The minimum direct gap and effective hole mass shown here for 10 crystals of space group Cm that contain sulfur come from r2SCAN+rVV10 calculations run in VASP 6.6.1. These calculations start from structures that were relaxed with r2SCAN+D3(BJ) beforehand.

```
crystal,minimum direct gap (eV),hole mass (mₑ)
In6Te2Se3S,0.80,0.2
Mo3TeSeS4,1.50,0.9
Al6Te2Se3S,1.51,0.5
WMo3Se2S6,1.56,0.8
Ga4Se3S,1.56,0.4
WMoSe2S2,1.60,0.8
W4SeS7,1.67,0.7
Al8Se5S3,1.71,0.6
W2SeS3,1.73,0.7
Al4Se3S,1.81,0.5
```

The minimum direct gap doesn't follow the effective hole mass in any obvious pattern across this table.